Calculated longitudinal speed of sound, formation energy and bulk modulus, crystals that contain nitrogen

I computed longitudinal speed of sound, formation energy and bulk modulus for 10 crystals that contain nitrogen with MACE-MPA-0, using MACE. The results are in the table.

| crystal | longitudinal speed of sound (km/s) | formation energy (eV/atom) | bulk modulus (GPa) |
|---|---|---|---|
| NbCrMo2N4 (P2/m) | 8.1 | −0.51 | 340 |
| Ta5NbN3 (Cm) | 5.6 | −0.90 | 298 |
| VCrWN3 (P3m1) | 6.8 | −0.57 | 290 |
| Zr2Hf2CN3 (P3m1) | 6.6 | −1.51 | 249 |
| Sc2AlIn2N5 (R3m) | 7.4 | −0.86 | 189 |
| Sc5InN6 (P2/m) | 8.6 | −1.59 | 188 |
| Zr5SnN8 (R-3m) | 6.2 | −1.15 | 154 |
| Al3PN2 (Cmc2_1) | 8.8 | −1.06 | 142 |
| Al6AsP2N3 (P3m1) | 7.5 | −0.75 | 113 |
| ScIn2N3 (Cmc2_1) | 5.6 | −0.53 | 113 |

I find no clear relation between the longitudinal speed of sound and the formation energy in this table.